Crystals of two elements: minimum optical phonon frequency and basal-plane Drude plasma energy

Calculated values of minimum optical phonon frequency and basal-plane Drude plasma energy are given below for 17 crystals of two elements. All were obtained with PBE using VASP 6.6.1.

<table>
<tr><th>crystal</th><th>min. optical phonon at Γ (cm⁻¹)</th><th>basal-plane Drude plasma energy (eV)</th></tr>
<tr><td>Ti2N (R-3m)</td><td>222</td><td>4.115</td></tr>
<tr><td>CoRh (WC type)</td><td>149</td><td>6.616</td></tr>
<tr><td>Al3Ni (I4/mmm)</td><td>121</td><td>7.368</td></tr>
<tr><td>IrO2 (rutile)</td><td>175</td><td>4.051</td></tr>
<tr><td>SnP (I4mm)</td><td>189</td><td>8.541</td></tr>
<tr><td>AlCo (R-3m)</td><td>203</td><td>5.436</td></tr>
<tr><td>PtBi (NiAs type)</td><td>67</td><td>7.269</td></tr>
<tr><td>FePd (P4/mmm)</td><td>163</td><td>6.473</td></tr>
<tr><td>TlBi2 (P6/mmm)</td><td>34</td><td>6.720</td></tr>
<tr><td>RhTe2 (CdI2 type)</td><td>111</td><td>5.475</td></tr>
<tr><td>HfH2 (I4/mmm)</td><td>1033</td><td>3.913</td></tr>
<tr><td>Co2Cu (I4/mmm)</td><td>163</td><td>6.662</td></tr>
<tr><td>WGe (WC type)</td><td>212</td><td>2.906</td></tr>
<tr><td>WSi (WC type)</td><td>324</td><td>3.405</td></tr>
<tr><td>NiPt (P4/mmm)</td><td>171</td><td>7.043</td></tr>
<tr><td>NiAg3 (I4/mmm)</td><td>108</td><td>5.251</td></tr>
<tr><td>TaAl (P4/mmm)</td><td>211</td><td>4.698</td></tr>
</table>

Among the crystals listed, SnP has the highest basal-plane Drude plasma energy, at 8.541 eV, and WGe the lowest, at 2.906 eV. Where the minimum optical phonon frequency is higher, the basal-plane Drude plasma energy is, as a rule, lower. Against this trend, the basal-plane Drude plasma energy of SnP (8.541 eV) is higher than that of NiAg3 (5.251 eV), even though the minimum optical phonon frequency of SnP (189 cm⁻¹) is higher than that of NiAg3 (108 cm⁻¹).